The table lists 9 crystals that contain indium. For each, the mean nearest-neighbour distance and formation energy come from r2SCAN calculations run in VASP.

| crystal | structure | mean nearest-neighbour distance (Å) | formation energy (eV/atom) |
|---|---|---|---|
| InSb | Pmna | 3.03 | 0.09 |
| ScZnInO4 | R3m | 2.03 | -2.45 |
| GaInO3 | C2/m | 1.97 | -1.89 |
| YGa3InN5 | Imm2 | 2.14 | -0.42 |
| Al2Ga2InSb5 | R3m | 2.68 | -0.23 |
| KInS2 | R-3m | 2.79 | -1.13 |
| InAlN2 | R-3m | 2.14 | -0.57 |
| InSb | zinc blende | 2.84 | -0.24 |
| In2S3 | Cc | 2.46 | -0.74 |

As a tendency, a larger mean nearest-neighbour distance goes with a higher formation energy. KInS2 and YGa3InN5 go against this. The mean nearest-neighbour distance of KInS2 is larger (2.79 Å against 2.14 Å), but its formation energy is lower (-1.13 eV/atom against -0.42 eV/atom). InSb (Pmna) has the highest formation energy in the table (0.09 eV/atom). The lowest formation energy belongs to ScZnInO4 (-2.45 eV/atom).